The formation energy, transverse speed of sound and elastic constant C44 of crystals of space group P4/mmm

For 7 crystals of space group P4/mmm, the formation energy, transverse speed of sound and elastic constant C44 were calculated with SevenNet-0+D3(BJ) using SevenNet 0.13.0, and the results are given in the following table. Not all of these crystals were necessarily accessible in practice. The calculations did not address this, and some structures were purely hypothetical.

\begin{tabular}{lrrr}
\hline
crystal & formation energy (eV/atom) & transverse speed of sound (km/s) & C44 (GPa) \\
\hline
Ba2TaAlO6 & -3.083 & 3.697 & 112.66 \\
YScN2 & -1.926 & 4.446 & 99.48 \\
KLaSn2O6 & -2.261 & 3.470 & 67.41 \\
KLaZr2O6 & -3.243 & 3.861 & 62.18 \\
NaHf2BiO6 & -2.694 & 2.922 & 51.41 \\
LiTi2BiO6 & -2.450 & 3.463 & 47.96 \\
NaZr2BiO6 & -2.510 & 3.092 & 34.51 \\
\hline
\end{tabular}

The transverse speed of sound ranged from 2.922 km/s for NaHf2BiO6 to 4.446 km/s for YScN2. The elastic constant C44 and the transverse speed of sound generally rose together: a higher elastic constant C44 mostly went with a higher transverse speed of sound. This tendency did not hold for Ba2TaAlO6 and YScN2. Although Ba2TaAlO6 had the higher elastic constant C44 (112.66 GPa against 99.48 GPa), its transverse speed of sound of 3.697 km/s was lower than the 4.446 km/s of YScN2. A mean transverse speed of sound of 3.159 km/s was found for the 3 crystals that contain bismuth, against 3.869 km/s for the rest.